### How point defects in crystals that contain sulfur compare in maximum shift of a host atom, outward shift of the neighbours and maximum gap near the Fermi level

The maximum shift of a host atom, outward shift of the neighbours and maximum gap near the Fermi level shown for these 12 point defects in crystals that contain sulfur are calculated values, obtained with PBE in GPAW.

```
crystal     crystal structure                                                                                       defect  max. shift of a host atom (Å)  mean outward shift of neighbours (Å)  max. gap near the Fermi level (eV)
ZnHgS2                   P3m1                                                                 Hg vacancy, cell of 35 atoms                          0.284                                −0.218                               0.723
CsRbGa2S4                  C2                                                          Rb-on-Cs antisite, cell of 32 atoms                          0.106                                −0.043                               2.876
Mo3Se2S4                    –                                                    S-on-Se antisite, sheet, cell of 36 atoms                          0.048                                −0.005                               1.567
AlGa3S6                    Cm                                                    S vacancy (site 3 of 6), cell of 29 atoms                          0.834                                −0.003                               0.904
Zn2SeS                   P3m1  Zn vacancy (next to 3 S and 1 Se), +1% biaxial strain in the (0001) plane, cell of 35 atoms                          0.159                                 0.004                               1.621
LiYS2                    R-3m                                                                  S vacancy, cell of 27 atoms                          0.129                                 0.054                               1.956
SrCaTeS                   R3m                                                          Sr-on-Ca antisite, cell of 28 atoms                          0.075                                 0.070                               1.566
Li2S                     Immm                        Li vacancy, +3.6% biaxial strain in the (110) plane, cell of 23 atoms                          0.173                                 0.081                               3.420
Ga2Cu2Se3S                 C2                                                                  S vacancy, cell of 31 atoms                          0.755                                 0.143                               0.440
GeS                         –                                                    S-on-Ge antisite, sheet, cell of 32 atoms                          0.580                                 0.185                               1.438
Ga2SeS                      –                      Se-on-Ga antisite (next to 1 Ga, 1 S and 2 Se), sheet, cell of 36 atoms                          0.646                                 0.208                               0.760
GaS                         –                                                    Ga-on-S antisite, sheet, cell of 36 atoms                          0.241                                 0.209                               0.884
```

A larger maximum shift of a host atom generally goes with a smaller maximum gap near the Fermi level here, although individual crystals may not follow it. The Li vacancy in Li2S and the S-on-Se antisite in Mo3Se2S4 do not fit the pattern. The maximum shift of a host atom of the Li vacancy in Li2S, 0.173 Å, is larger than that of the S-on-Se antisite in Mo3Se2S4, 0.048 Å, but its maximum gap near the Fermi level is larger: 3.420 eV versus 1.567 eV. No other crystal in the table reaches the maximum gap near the Fermi level of the Li vacancy in Li2S, 3.420 eV, and none falls below that of the S vacancy in Ga2Cu2Se3S, 0.440 eV.